We calculated the transverse speed of sound and elastic constant C44 of 10 elemental crystals with EAM, using LAMMPS. The results are listed below.

| crystal | structure | transverse speed of sound (km/s) | C44 (GPa) |
|---|---|---|---|
| Re | fcc | 2.8 | 235.0 |
| Ru | hcp | 3.9 | 199.8 |
| W | bcc | 2.9 | 160.9 |
| Fe | bcc | 3.2 | 116.8 |
| Co | fcc | 2.6 | 99.1 |
| Ta | bcc | 2.0 | 82.3 |
| Zr | fcc | 2.1 | 46.0 |
| Pt | hcp | 1.7 | 42.4 |
| Au | hcp | 1.2 | 21.7 |
| Ti | P6/mmm | 2.7 | 15.1 |

Compared pair by pair, the crystal whose transverse speed of sound is higher usually has the higher elastic constant C44 too. Ti and Ta run counter to this tendency. The transverse speed of sound of Ti (2.7 km/s) exceeds that of Ta (2.0 km/s), whereas the elastic constant C44 of Ti (15.1 GPa) is lower than that of Ta (82.3 GPa).